# Calculated minimum direct gaps of crystals of three elements

For 10 crystals of three elements, this entry gives minimum direct gaps as obtained from mBJ calculations in VASP. All structures were first relaxed with PBEsol. The column of mean atomic masses is taken from the formulas and not from the calculations.

| crystal | structure | minimum direct gap (eV) | mean atomic mass (u) |
|---|---|---|---|
| Os4Si3Ge | R3 | 0.6 | 114.7 |
| AlAsO4 | P3_221 | 6.5 | 27.7 |
| GaInO3 | C2/m | 3.5 | 46.5 |
| MgCd3S4 | R3m | 2.9 | 61.2 |
| Sn3PbTe4 | Pm-3m | 0.2 | 134.2 |
| LiInO2 | I4_1/amd | 4.4 | 38.4 |
| Zr3TiO8 | P-43m | 4.4 | 37.5 |
| LiAgS2 | Pnnm | 1.1 | 44.7 |
| Ce2HfO6 | P-3m1 | 2.0 | 61.6 |
| Ba4Te3Se | Pm-3m | 2.4 | 126.4 |

Of the crystals listed, AlAsO4 has the largest minimum direct gap, 6.5 eV, and Sn3PbTe4 the smallest, 0.2 eV. The minimum direct gap and the mean atomic mass mostly move in opposite directions in this table. Against the trend, MgCd3S4 combines a larger minimum direct gap than LiAgS2 (2.9 eV versus 1.1 eV) with a higher mean atomic mass (61.2 u versus 44.7 u).